Table of density and Young's modulus for crystals of space group C2/m that contain selenium

Calculated values of density and Young's modulus are tabulated for 9 crystals of space group C2/m that contain selenium. The method is PET-MAD-S 1.6 and the program UPET.

```
crystal	density (g/cm³)	Young's modulus (GPa)
ZnPtSe2	8.439	52.25
Cd2Sn2Te3Se	6.622	56.56
Pb7Se5S2	7.877	60.92
Sn7Se5S2	5.741	66.59
Sn8Se5S3	5.666	67.24
Ge7Se5S2	5.238	74.15
Ge6TeSe5	5.585	74.61
AlWSe4	6.703	94.80
Sc8TeSe7	5.139	121.45
```

The density ranges from 5.139 g/cm³ for Sc8TeSe7 to 8.439 g/cm³ for ZnPtSe2. Where the density is higher, the Young's modulus is mostly lower. Compare AlWSe4 with Sn8Se5S3: the density is 6.703 g/cm³ and 5.666 g/cm³ respectively, so AlWSe4 has the higher density, yet its Young's modulus is higher (94.80 GPa against 67.24 GPa). With almost equal densities, 5.238 g/cm³ for Ge7Se5S2 and 5.139 g/cm³ for Sc8TeSe7, the two still differ clearly in Young's modulus (74.15 GPa, 121.45 GPa). Along Ge7Se5S2 5.238 g/cm³, Sn7Se5S2 5.741 g/cm³, Pb7Se5S2 7.877 g/cm³, where one element moves down its group, the density rises throughout.